The table below lists the elastic constant C44, Young's modulus and lattice parameter a of 14 crystals of the CsCl type, calculated with MACE-MPA-0 in MACE.

```json
[
  {"crystal": "LaMg", "C44 (GPa)": 35.31, "Young's modulus (GPa)": 57.06, "a (Å)": 3.965},
  {"crystal": "LaHg", "C44 (GPa)": 20.11, "Young's modulus (GPa)": 40.36, "a (Å)": 3.920},
  {"crystal": "GdMg", "C44 (GPa)": 41.02, "Young's modulus (GPa)": 60.75, "a (Å)": 3.822},
  {"crystal": "LiZr", "C44 (GPa)": 44.66, "Young's modulus (GPa)": 71.10, "a (Å)": 3.351},
  {"crystal": "HfPd", "C44 (GPa)": 47.51, "Young's modulus (GPa)": 92.18, "a (Å)": 3.327},
  {"crystal": "TaNb", "C44 (GPa)": 11.65, "Young's modulus (GPa)": 58.17, "a (Å)": 3.318},
  {"crystal": "ZrRh", "C44 (GPa)": 37.71, "Young's modulus (GPa)": 87.16, "a (Å)": 3.304},
  {"crystal": "ZrRu", "C44 (GPa)": 56.85, "Young's modulus (GPa)": 195.86, "a (Å)": 3.277},
  {"crystal": "TiRu", "C44 (GPa)": 82.26, "Young's modulus (GPa)": 266.69, "a (Å)": 3.077},
  {"crystal": "RuGe", "C44 (GPa)": 63.78, "Young's modulus (GPa)": 228.23, "a (Å)": 3.025},
  {"crystal": "CuPd", "C44 (GPa)": 95.64, "Young's modulus (GPa)": 121.15, "a (Å)": 3.023},
  {"crystal": "FeMo", "C44 (GPa)": 94.33, "Young's modulus (GPa)": 99.63, "a (Å)": 2.995},
  {"crystal": "GaCo", "C44 (GPa)": 104.90, "Young's modulus (GPa)": 200.47, "a (Å)": 2.882},
  {"crystal": "AlCo", "C44 (GPa)": 139.44, "Young's modulus (GPa)": 289.05, "a (Å)": 2.850}
]
```

In general, where the Young's modulus is higher, the elastic constant C44 is higher too, with some exceptions. RuGe does not fit this tendency. Its Young's modulus is higher than that of CuPd (228.23 GPa against 121.15 GPa), yet its elastic constant C44 is lower (63.78 GPa against 95.64 GPa).

Of all the crystals listed, AlCo comes out with the highest Young's modulus (289.05 GPa), while LaHg has the lowest (40.36 GPa). For the 3 crystals that contain ruthenium, the mean Young's modulus is 230.26 GPa, while the other crystals average 107.01 GPa.